For 13 crystals of space group P2/m, the table gives the longitudinal speed of sound and transverse speed of sound that MACE yields at the MACE-MPA-0 level.

| crystal | longitudinal speed of sound (km/s) | transverse speed of sound (km/s) |
|---|---|---|
| Ti3TaO8 | 7.1 | 3.8 |
| HfTaC2 | 6.9 | 4.1 |
| Mg4HfSnO8 | 6.8 | 3.9 |
| IrMo3O8 | 6.5 | 3.1 |
| Ca4SnPbO8 | 6.0 | 3.3 |
| MnFe3 | 5.3 | 3.2 |
| ZrNb2Re | 5.2 | 2.5 |
| CoCu2Pt | 4.7 | 2.4 |
| Al3Cu3AgPt5 | 4.6 | 2.3 |
| PdPtS2 | 4.3 | 1.8 |
| Y2Sc2AlInSb6 | 4.0 | 2.2 |
| InCu7O4 | 3.6 | 1.3 |
| LiGa2Cd | 2.8 | 1.0 |

The table places Ti3TaO8 at the top in longitudinal speed of sound, with 7.1 km/s, and LiGa2Cd at the bottom, with 2.8 km/s. A higher longitudinal speed of sound tends to go with a higher transverse speed of sound in this set. An exception is Ti3TaO8, whose longitudinal speed of sound of 7.1 km/s is higher than that of HfTaC2 (6.9 km/s), while its transverse speed of sound, 3.8 km/s, is lower than that of HfTaC2, 4.1 km/s. Averaged over the 5 crystals that contain oxygen, the longitudinal speed of sound comes to 6.0 km/s, against 4.7 km/s for the rest.

Calculations of this kind do not show whether all of these crystals can be made, and some of them exist only on paper.